**Band gaps of crystals that contain lanthanum**

Here we look at 14 crystals that contain lanthanum. The table shows their band gaps. We calculated these values with RPBE, using Quantum ESPRESSO. All structures had been relaxed in advance. That relaxation used PBE, a different method. Note the mean atomic mass in the table. It depends only on the formula and is not a calculation result.

```
crystal     structure  band gap (eV)  mean atomic mass (u)
CaLa2SnO6         R-3          3.963                 53.26
La2WS6            R-3          0.000                 72.67
LaLuY2O6         P3m1          4.037                 58.77
La2CrO6         I-42m          2.373                 47.31
LaTaO4         Cmc2_1          3.501                 63.98
La5ScO9          P3m1          3.333                 58.90
LaTaO4          I-4m2          2.415                 63.98
LaAl3Hg          I4mm          0.000                 84.09
La3Al2BiO9     P4/mmm          0.000                 54.91
LaAl2BiO6       I-42m          2.629                 49.78
KLaTi2O6         Amm2          2.185                 36.97
LaAl3Ag          I4mm          0.000                 65.55
La3TiAl2O9     P4/mmm          0.000                 44.17
LaVSO2         P4/mmm          0.000                 50.78
```

Does the band gap depend on the mean atomic mass here? The table gives no clear sign of it. The table contains 11 crystals that contain oxygen. For these, the mean band gap comes to 2.221 eV. For all others it comes to 0.000 eV.